Minimum direct gaps for a set of crystals of space group Fm-3m

For 8 crystals of space group Fm-3m, the minimum direct gaps were calculated with PBEsol+U using Quantum ESPRESSO. The results are given in the table. The structures used in these calculations had previously been relaxed with PBE. The mean atomic mass in the table is determined by the composition alone and is not an output of the calculations.

| crystal | mean atomic mass (u) | minimum direct gap (eV) |
|---|---|---|
| Mg2HfTiO6 | 37.10 | 1.1 |
| ZrTiGe2O6 | 38.03 | 1.6 |
| Ba2ZrTiO6 | 50.97 | 2.4 |
| HfTiPb2O6 | 73.68 | 2.5 |
| Sr2ZrTiO6 | 41.03 | 2.5 |
| Ca2ZrTiO6 | 31.52 | 2.6 |
| Ba2HfTiO6 | 59.70 | 2.6 |
| Sr2HfTiO6 | 49.76 | 2.7 |

In this set of crystals, the mean atomic mass does not follow the minimum direct gap in any clear way. Of the crystals in the table, Sr2HfTiO6 has the largest minimum direct gap (2.7 eV) and Mg2HfTiO6 the smallest minimum direct gap (1.1 eV). In the series Ca2ZrTiO6 2.6 eV, Sr2ZrTiO6 2.5 eV, Ba2ZrTiO6 2.4 eV, one element is replaced by the next member down its group, and the minimum direct gap decreases at each step.